This table covers 8 crystals of two elements and gives density of states near the Fermi level and volume per atom for each. The values come from PBEsol calculations run in the unnamed code.

| crystal | structure | DOS within 0.2 eV of the Fermi level (states/eV per atom) | volume per atom (Å³) |
|---|---|---|---|
| Si2Sn | P6/mmm | 0.549 | 19.518 |
| RhPb | NiAs type | 0.393 | 20.248 |
| IrRu | P-3m1 | 0.846 | 13.699 |
| MnCo | Pmmn | 1.528 | 10.078 |
| Si5C | I-4m2 | 0.066 | 16.332 |
| NbP | rock salt | 0.708 | 15.825 |
| AlRh | P3m1 | 0.704 | 14.229 |
| Si5Sn3 | Cm | 0.148 | 24.941 |

Crystals with a larger volume per atom tend to have a lower density of states near the Fermi level. Compare RhPb with Si5C. The volume per atom is 20.248 Å³ for RhPb and 16.332 Å³ for Si5C. The density of states near the Fermi level is 0.393 states/eV per atom and 0.066 states/eV per atom. So RhPb has the larger volume per atom and yet the higher density of states near the Fermi level. The volume per atom ranges from 10.078 Å³ for MnCo to 24.941 Å³ for Si5Sn3.